Crystals of space group Pm-3n: lattice parameter a and density

For 14 crystals of space group Pm-3n, the lattice parameter a and density given here were computed at the CHGNet 0.3.0 level using the chgnet package. The mean atomic mass is not a calculated result but follows directly from the chemical formula.

| crystal | a (Å) | mean atomic mass (u) | density (g/cm³) |
|---|---|---|---|
| V3Al | 4.81 | 44.95 | 5.4 |
| Ti3Sb | 5.23 | 66.34 | 6.2 |
| Mn3Al | 4.55 | 47.95 | 6.8 |
| V3Ga | 4.78 | 55.64 | 6.8 |
| VGe3 | 5.09 | 67.21 | 6.8 |
| Nb3Al | 5.21 | 76.43 | 7.2 |
| Ti3Hg | 5.22 | 86.05 | 8.0 |
| AlMo3 | 4.99 | 78.71 | 8.4 |
| Ti3Ir | 5.03 | 83.96 | 8.8 |
| Mo3Si | 4.93 | 78.98 | 8.8 |
| Ti3Pt | 5.04 | 84.67 | 8.8 |
| V3Ir | 4.78 | 86.26 | 10.5 |
| Nb3Ir | 5.18 | 117.73 | 11.2 |
| IrMo3 | 4.98 | 120.02 | 12.9 |

The mean atomic masses and densities broadly follow each other: where the mean atomic mass is higher, the density is mostly higher too. A case that does not fit is the comparison of Ti3Hg (mean atomic mass 86.05 u, density 8.0 g/cm³) with Mo3Si (mean atomic mass 78.98 u, density 8.8 g/cm³), where the higher mean atomic mass is accompanied by a lower density. The lower density of Ti3Hg compared with Mo3Si, despite its heavier atoms, follows from the volume per atom: 17.81 Å³ for Ti3Hg against 14.95 Å³ for Mo3Si. As density equals mean atomic mass over volume per atom, this fully explains the result. A second departure is seen for Ti3Sb relative to Mn3Al: the mean atomic mass of Ti3Sb is higher, 66.34 u versus 47.95 u, whereas its density is lower, 6.2 g/cm³ versus 6.8 g/cm³. That Ti3Sb is less dense than Mn3Al while having heavier atoms is explained by the room those atoms take up. The volume per atom is 17.85 Å³ for Ti3Sb and 11.77 Å³ for Mn3Al, and density is the ratio of mean atomic mass to volume per atom. Splitting the table by whether the crystals contain iridium gives mean densities of 10.8 g/cm³ for those 4 and 7.3 g/cm³ for the rest. The densities range from 5.4 g/cm³ for V3Al to 12.9 g/cm³ for IrMo3.